This data set lists the electron affinity, band gap and ionisation energy of 9 films with (11-20) faces, all calculated with LDA in PySCF. Structural relaxation was done beforehand with PBE, and the values here were calculated on those structures.

```
crystal	crystal structure	film	electron affinity (eV)	band gap (eV)	ionisation energy (eV)
CdSnTe2(11-20)	R-3m	4.4 Å	4.396	0.771	5.167
SiC2(11-20)	P3m1	5.9 Å	5.020	0.347	5.367
Hg2TeSe(11-20)	P3m1	9.1 Å	4.719	0.744	5.462
SnPb2Se2S(11-20)	P3m1	8.6 Å	3.967	0.887	4.854
SnC(11-20)	P3m1	3.6 Å	4.093	0.356	4.448
SnPbSeS(11-20)	R3m	6.4 Å	4.354	0.445	4.799
InBP2(11-20)	P3m1	3.7 Å	4.636	0.838	5.473
GeSn4Te4Se(11-20)	R3m	4.4 Å	4.154	0.793	4.947
Al5AsP4(11-20)	R3m	5.9 Å	5.464	0.310	5.775
```

The electron affinity and the ionisation energy tend to go together in this table: a larger electron affinity usually comes with a higher ionisation energy. SiC2(11-20) and InBP2(11-20) go against this tendency. The electron affinity of SiC2(11-20) (5.020 eV) is larger than that of InBP2(11-20) (4.636 eV), yet its ionisation energy (5.367 eV) is lower than the ionisation energy of InBP2(11-20) (5.473 eV).

The mean ionisation energy is 4.843 eV for the 5 crystals that contain tin and 5.519 eV for all the others. Al5AsP4(11-20) has the highest ionisation energy in this set, 5.775 eV, while SnC(11-20) has the lowest, 4.448 eV.